For 10 crystals that contain cobalt, the band gap on the k-point mesh and net spin moment per atom were computed with r2SCAN. The program used was VASP. The table summarises the results. Before these calculations were made, the structures were relaxed with PBE+U. A gap below 0.1 eV counts as zero. We should point out that the mean atomic mass is simply obtained from the formula and was not calculated.

| crystal | gap on the k-point mesh (eV) | mean atomic mass (u) | net moment per atom (μB) |
|---|---|---|---|
| Na2MgCoF7 (Imma) | 1.17 | 24 | 0.000 |
| NaCoF3 (Pnma) | 1.88 | 28 | 0.000 |
| V2CrCoO8 (C2/m) | 0.31 | 28 | 0.083 |
| NaZnCoF6 (P4_2nm) | 1.17 | 29 | 0.445 |
| K3FeCo2F9 (P6_3/mmc) | 0.00 | 31 | 0.667 |
| K2CoNiO3 (C2/c) | 1.09 | 35 | 0.000 |
| LaCoF6 (P4_2/mcm) | 1.02 | 39 | 0.500 |
| MnCdCoO4 (Pmmn) | 0.00 | 41 | 0.861 |
| Cs2Co2P2O7 (Imm2) | 1.85 | 43 | 0.000 |
| Co3Cu3WO8 (R-3m) | 0.00 | 45 | 0.533 |

In most cases, a crystal whose net spin moment per atom is larger has a band gap on the k-point mesh that is smaller. The trend does not hold for NaZnCoF6 and K2CoNiO3. Although the net spin moment per atom of NaZnCoF6 is larger (0.445 μB compared with 0.000 μB), its band gap on the k-point mesh of 1.17 eV is larger than the 1.09 eV of K2CoNiO3.